# Mean nearest-neighbour distance and surface energy for a set of films that contain thorium

Consider 15 films that contain thorium. For each of them, mean nearest-neighbour distance and surface energy were calculated with PET-MAD-S 1.6, using UPET, and the results are collected in the table.

| crystal | crystal structure | film | mean nearest-neighbour distance (Å) | surface energy (J/m²) |
|---|---|---|---|---|
| ThPt2B2C(100) | I4/mmm | 3.8 Å | 1.88 | 1.950 |
| ThSb2(100) | P4/nmm | 8.7 Å | 3.10 | 1.110 |
| ThPd(001) | Pnma | 5.8 Å | 2.80 | 1.421 |
| Th2Al(101) | I4/mcm | 9.0 Å | 3.04 | 1.261 |
| ThCu2Si2(100) | I4/mmm | 4.1 Å | 2.50 | 1.675 |
| ThRu2B2(001) | Fddd | 7.5 Å | 2.18 | 2.253 |
| Th2SiGe(010) | Pmc2_1 | 5.9 Å | 2.79 | 1.446 |
| ThRh2Si2(100) | I4/mmm | 8.1 Å | 2.50 | 1.889 |
| Th2Ag(101) | I4/mcm | 6.8 Å | 3.06 | 1.293 |
| ThReB4(010) | Cmmm | 14.3 Å | 2.02 | 2.450 |
| ThCd2(11-20) | P6/mmm | 10.0 Å | 3.06 | 1.142 |
| ThCd3(0001) | P6_3/mmc | 7.3 Å | 3.14 | 1.098 |
| Th2Cu(101) | I4/mcm | 11.1 Å | 2.89 | 1.304 |
| ThRhSi3(100) | I4mm | 6.4 Å | 2.51 | 1.339 |
| ThGe2(001) | Cmcm | 4.0 Å | 2.69 | 0.965 |

Of all entries, ThCd3(0001) shows the largest mean nearest-neighbour distance (3.14 Å), while ThPt2B2C(100) shows the smallest (1.88 Å). Mean nearest-neighbour distance and surface energy tend to move in opposite directions here, a larger mean nearest-neighbour distance mostly coming with a lower surface energy. Compare Th2Ag(101) with ThGe2(001). With 3.06 Å against 2.69 Å, Th2Ag(101) has the larger mean nearest-neighbour distance, and still its surface energy is higher: 1.293 J/m² against 0.965 J/m².